I calculated the change in volume per atom and distance to the site's neighbours of 13 point defects in crystals that contain carbon with MACE-MPA-0 in MACE 0.3.16. The results are in the table.

| crystal | crystal structure | defect | change in volume (%) | mean distance to neighbours (Å) |
|---|---|---|---|---|
| LiH3C3N3ClO3 | R3m | Se-doped, cell of 56 atoms | 3.773 | 2.15 |
| Ti6AlSiC4 | P-6m2 | O-doped, cell of 48 atoms | -0.282 | 2.18 |
| Hf3Al2W3C4 | P3m1 | Y-doped, cell of 48 atoms | 0.683 | 2.38 |
| SnC | P6_3mc | N-doped, cell of 32 atoms | 0.183 | 2.21 |
| HfTiC2 | R-3m | 25% Nb | -1.519 | 2.26 |
| ZrHf4CN4 | R3m | 25% As | 12.222 | 2.74 |
| Ti3Ta3Al2C4 | P3m1 | 16.7% Hf | 1.875 | 2.28 |
| C | diamond | Si-doped, cell of 32 atoms | 4.733 | 1.76 |
| Ge5C3 | P-43m | 16.7% N | 1.037 | 2.10 |
| VC | rock salt | 25% Ti | 2.721 | 2.10 |
| TaNbC2 | P-3m1 | 11.1% Zr | 0.791 | 2.29 |
| Ta3Nb3C2N4 | Cm | 25% Si | 3.838 | 2.39 |
| ZrTa6C7 | R-3m | 5.56% Mo | -0.203 | 2.24 |

Sorting by change in volume per atom does not sort the distance to the site's neighbours in any recognizable way. Of the crystals in the table, ZrHf4CN4 with 25% As has the largest change in volume per atom, 12.222 %, and HfTiC2 with 25% Nb the smallest change in volume per atom, -1.519 %.